We calculated the mean nearest-neighbour distance and surface energy of 12 films that contain barium with PET-OMat-S, using UPET. The results are collected in the table.

| crystal | crystal structure | film | mean nearest-neighbour distance (Å) | surface energy (J/m²) |
|---|---|---|---|---|
| BaSi(001) | Cmcm | 22.5 Å | 2.9145 | 0.457 |
| BaSe(001) | rock salt | 9.9 Å | 3.2936 | 0.291 |
| BaMn2P2(101) | I4/mmm | 10.8 Å | 2.4548 | 1.075 |
| Ba2ZnMoO6(110) | Fm-3m | 11.6 Å | 2.1071 | 0.668 |
| BaCa2S3(11-20) | P-3m1 | 4.1 Å | 2.7146 | 0.562 |
| Ba2SrSi6(11-20) | P-3m1 | 4.0 Å | 2.7297 | 0.604 |
| BaGa2As2(010) | P2_1/c | 15.2 Å | 2.6414 | 0.685 |
| BaZn2Ga2(100) | P4/nmm | 4.5 Å | 2.7685 | 0.619 |
| BaNi2As2(100) | I4/mmm | 6.1 Å | 2.5154 | 0.641 |
| BaFe2As2(100) | I4/mmm | 5.9 Å | 2.5110 | 0.868 |
| BaCdSbF(100) | P4/nmm | 6.8 Å | 2.7292 | 0.455 |
| Ba2Si(111) | antifluorite | 4.6 Å | 3.5283 | 0.277 |

At the top of the range for surface energy was BaMn2P2(101) with 1.075 J/m². At the bottom was Ba2Si(111) with 0.277 J/m². The mean nearest-neighbour distance and the surface energy mostly moved in opposite directions: where the mean nearest-neighbour distance was larger, the surface energy was usually lower. The trend did not hold for BaZn2Ga2(100) and BaCa2S3(11-20): BaZn2Ga2(100) had the larger mean nearest-neighbour distance (2.7685 Å, against 2.7146 Å for BaCa2S3(11-20)), but its surface energy, 0.619 J/m², was higher than that of BaCa2S3(11-20), 0.562 J/m².